Calculations with SevenNet-0+D3(BJ), performed in SevenNet, yield the density and lattice parameter a of the 9 crystals with the spinel structure that contain oxygen listed below. Unlike the other columns, the mean atomic mass is obtained from the formula and not from calculation.

| crystal | mean atomic mass (u) | density (g/cm³) | a (Å) |
|---|---|---|---|
| Mg2SiO4 | 20.10 | 3.5 | 8.089 |
| CdAl2O4 | 32.91 | 5.1 | 8.417 |
| MgIn2O4 | 45.42 | 5.8 | 9.003 |
| Ga2CoO4 | 37.48 | 5.8 | 8.416 |
| Zn2GeO4 | 38.20 | 6.0 | 8.400 |
| Zn2SnO4 | 44.78 | 6.3 | 8.711 |
| Ga2CdO4 | 45.12 | 6.4 | 8.693 |
| In2CdO4 | 58.01 | 6.8 | 9.271 |
| Zn2PbO4 | 57.42 | 7.6 | 8.896 |

The largest lattice parameter a in the table belongs to In2CdO4, with 9.271 Å, and the smallest to Mg2SiO4, with 8.089 Å. The mean atomic mass and the lattice parameter a tend to rise together across the table. Of Zn2GeO4 and CdAl2O4, it is Zn2GeO4 that has the higher mean atomic mass (38.20 u, against 32.91 u for CdAl2O4). Its lattice parameter a, however, is smaller: 8.400 Å against 8.417 Å. Along Zn2GeO4 8.400 Å, Zn2SnO4 8.711 Å, Zn2PbO4 8.896 Å, where only one element changes by descending one group of the periodic table, the lattice parameter a increases at every step.